The table below lists the volume per atom and density of 15 crystals that contain caesium, as calculated with PET-OMat-S+D3(BJ) in UPET 0.3.1. Unlike the other columns, the mean atomic mass was not calculated but derived from the formula.

```
crystal	structure	volume per atom (Å³)	mean atomic mass (u)	density (g/cm³)
CsClO4	F-43m	20.90	39	3.077
Cs2NaYCl6	Fm-3m	30.83	59	3.180
CsCu2Cl3	Cmcm	25.25	61	4.015
CsRbScTlCl6	F-43m	33.31	68	3.392
Cs2LaAgCl6	Fm-3m	32.68	73	3.685
CsF	CsCl type	24.42	76	5.165
Cs6Cl4O	R-3c	38.77	87	3.719
Cs2ZnSnBr6	I4/m	34.20	93	4.512
Cs2V2I3Br3	P-6m2	35.51	99	4.621
Cs4Sn3PbBr12	Im-3m	40.04	103	4.259
CsRbSr2I6	P4/mmm	51.47	116	3.727
CsPbBr3	cubic perovskite	41.65	116	4.624
CsI	CsCl type	47.67	130	4.525
Cs2GePbI6	Fm-3m	45.42	131	4.779
CsAuTe	Pmma	39.18	152	6.463
```

The largest volume per atom in the table belongs to CsRbSr2I6 (51.47 Å³), the smallest to CsClO4 (20.90 Å³). A higher mean atomic mass is, for the most part, accompanied by a larger volume per atom. CsAuTe and CsRbSr2I6 form an exception: the higher mean atomic mass belongs to CsAuTe (152 u, compared with 116 u), whereas its volume per atom (39.18 Å³) is smaller than that of CsRbSr2I6 (51.47 Å³). The 4 crystals that contain iodine have a mean volume per atom of 45.02 Å³, compared with 32.84 Å³ for the others.